We use VASP 6.6.1 with RPBE to calculate the density of states near the Fermi level and work function of 8 films that contain phosphorus. The table shows the results. We first relax all structures with PBEsol and then carry out the calculations on them.

```
crystal         crystal structure                     film  DOS within 0.2 eV of the Fermi level (states/eV per atom)  work function (eV)
Nb2AsP(010)                  Imm2                    8.5 Å                                                      0.719               4.441
MoP(11-20)                WC type                    6.4 Å                                                      0.747               4.403
MnP(100)                     Pnma                    7.7 Å                                                      0.722               4.694
ZrCu2P2(0001)               P-3m1                   12.2 Å                                                      0.179               4.393
Ta2AsP(11-20)                   –  10 Å, As at the surface                                                      0.541               4.058
NbMnP(010)                   Pnma                    7.1 Å                                                      0.869               4.176
Mo3PC2(10-10)                   –    8 Å, P at the surface                                                      0.652               4.830
HfCu2P2(10-11)              P-3m1                    8.6 Å                                                      0.429               5.122
```

For this set of crystals, knowing the work function tells us little about the density of states near the Fermi level.